This table covers 7 crystals of space group F-43m that contain oxygen. It gives their maximum zone-centre phonon frequency without LO shift, Young's modulus and lattice parameter a, calculated with r2SCAN. The program was VASP 6.6.1.

| crystal | max. phonon at Γ, no LO shift (cm⁻¹) | Young's modulus (GPa) | a (Å) |
|---|---|---|---|
| SiCO4 | 1328.65 | 204 | 6.8231 |
| SiGeO4 | 1169.98 | 116 | 7.6944 |
| TiSiO4 | 1097.55 | 79 | 7.8970 |
| TiGeO4 | 1041.87 | 63 | 8.1967 |
| MgAl4CdO8 | 844.11 | 229 | 8.2445 |
| GeSnO4 | 1045.64 | 59 | 8.4000 |
| MgAl4PbO8 | 855.57 | 129 | 8.4264 |

The maximum zone-centre phonon frequency without LO shift is highest for SiCO4, 1328.65 cm⁻¹, and lowest for MgAl4CdO8, 844.11 cm⁻¹. The maximum zone-centre phonon frequency without LO shift and the lattice parameter a tend to move in opposite directions. A higher maximum zone-centre phonon frequency without LO shift usually comes with a smaller lattice parameter a.

Not every pair fits. For GeSnO4 the maximum zone-centre phonon frequency without LO shift is 1045.64 cm⁻¹ and the lattice parameter a is 8.4000 Å. For TiGeO4 they are 1041.87 cm⁻¹ and 8.1967 Å. The lattice parameter a of GeSnO4 is larger, although its maximum zone-centre phonon frequency without LO shift is higher. Split the table. The 3 crystals that contain silicon average 1198.73 cm⁻¹ in maximum zone-centre phonon frequency without LO shift. The others average 946.80 cm⁻¹.